### A table of volume per atom, shear modulus, density and longitudinal speed of sound for crystals that contain selenium

We calculated the volume per atom, shear modulus, density and longitudinal speed of sound for 9 crystals that contain selenium, using MACE-MPA-0+D3(BJ) in MACE, and collected the results in the table that follows.

| crystal | structure | volume per atom (Å³) | shear modulus (GPa) | density (g/cm³) | longitudinal speed of sound (km/s) |
|---|---|---|---|---|---|
| Mg4HfTiSe8 | P222_1 | 23.820 | 16.26 | 4.8 | 4.0 |
| Cs2PbSe3 | C2/m | 39.955 | 5.60 | 4.9 | 2.1 |
| BeCd3Se2S2 | Cmm2 | 23.426 | 19.20 | 5.0 | 4.1 |
| TeSe3O12 | P-1 | 10.857 | 74.31 | 5.3 | 6.2 |
| CdSe | zinc blende | 28.936 | 10.95 | 5.5 | 3.3 |
| InCdAgSe3 | Cm | 28.233 | 9.82 | 5.6 | 3.3 |
| Zn2Cd2Te3Se | Fmm2 | 30.067 | 15.71 | 5.6 | 3.5 |
| Lu2GaInSe6 | P-6m2 | 26.282 | 12.53 | 6.4 | 3.5 |
| Bi5Sb3Se12 | Pm | 27.704 | 13.75 | 7.1 | 2.7 |

Of all the crystals here, the longitudinal speed of sound is highest for TeSe3O12 (6.2 km/s) and lowest for Cs2PbSe3 (2.1 km/s). Looking across the table, a higher longitudinal speed of sound tends to come with a higher shear modulus. Compare CdSe with Bi5Sb3Se12. The longitudinal speed of sound is higher for CdSe (3.3 km/s against 2.7 km/s), but the shear modulus of CdSe is lower (10.95 GPa against 13.75 GPa).